# Yttrium interstitials: density of states near the Fermi level and maximum shift of a host atom

For 6 yttrium interstitials, density of states near the Fermi level and maximum shift of a host atom were calculated with PBEsol using VASP 6.6.1. The results are tabulated below.

```
crystal  crystal structure                            defect  DOS within 0.4 eV of the Fermi level (states/eV per atom)  max. shift of a host atom (Å)
NaYAsBr             P4/mmm  Y interstitial, cell of 33 atoms                                                      0.201                           3.68
YIn3N4               Pm-3m  Y interstitial, cell of 33 atoms                                                      0.114                           2.70
YSe              rock salt  Y interstitial, cell of 33 atoms                                                      0.501                           0.87
YAs              rock salt  Y interstitial, cell of 33 atoms                                                      0.214                           0.41
Y                      hcp  Y interstitial, cell of 37 atoms                                                      1.522                           0.40
YTiGe               P4/nmm  Y interstitial, cell of 25 atoms                                                      0.908                           0.35
```

The Y interstitial in Y has the highest density of states near the Fermi level in the table, 1.522 states/eV per atom. The lowest density of states near the Fermi level, 0.114 states/eV per atom, belongs to the Y interstitial in YIn3N4. Where the density of states near the Fermi level is higher, the maximum shift of a host atom is mostly smaller. The trend does not hold for the Y interstitial in NaYAsBr and the Y interstitial in YIn3N4. With 0.201 states/eV per atom against 0.114 states/eV per atom, the density of states near the Fermi level of the Y interstitial in NaYAsBr is higher, while its maximum shift of a host atom, 3.68 Å against 2.70 Å, is larger.